Distance to the site's neighbours and maximum gap near the Fermi level of point defects in crystals that contain oxygen

Below are 16 point defects in crystals that contain oxygen. The distance to the site's neighbours and maximum gap near the Fermi level in the table come from PBE calculations run in VASP 6.6.1.

\begin{tabular}{lrrrr}
\hline
crystal & crystal structure & defect & mean distance to neighbours (Å) & max. gap near the Fermi level (eV) \\
\hline
SiCO4 & C222\_1 & 12.5\% N & 1.42 & 4.7 \\
SrTi3Pb2O9 & P4mm & 8.33\% V & 1.91 & 1.3 \\
ZnO & wurtzite & 12.5\% Ga & 1.93 & 0.5 \\
TaNbO5 & P2/m & N-doped, cell of 28 atoms & 1.94 & 0.9 \\
Ga2CdO4 & spinel & Al-doped, cell of 28 atoms & 1.96 & 1.7 \\
ZrO2 & Pnma & Pd-doped, cell of 24 atoms & 1.98 & 1.7 \\
BaSrTi2O6 & I4mm & Nb-doped, cell of 30 atoms & 2.00 & 1.7 \\
In2O3 & R-3c & 12.5\% Ge & 2.01 & 0.6 \\
Ti3N2O3 & Cm & 16.7\% Nb & 2.05 & 1.6 \\
ZrHfO4 & Cmmm & 25\% Ga & 2.05 & 3.4 \\
AlGa3O6 & Cm & 11.1\% Sn & 2.14 & 1.9 \\
Zr2SiGeO8 & I-4 & Hf-doped, cell of 24 atoms & 2.21 & 4.0 \\
LaCuSeO & P4/nmm & P-doped, cell of 32 atoms & 2.33 & 1.4 \\
Ta2O5 & Cmmm & 20\% P & 2.46 & 0.3 \\
Ba2SrO3 & P-3m1 & 12.5\% La & 2.52 & 2.1 \\
BaO2 & I4/mmm & Sr-doped, cell of 24 atoms & 2.72 & 2.4 \\
\hline
\end{tabular}

For this set, knowing the maximum gap near the Fermi level tells you little about the distance to the site's neighbours. Averaged over the 3 entries that contain barium, the distance to the site's neighbours is 2.41 Å. The remaining crystals average 2.03 Å.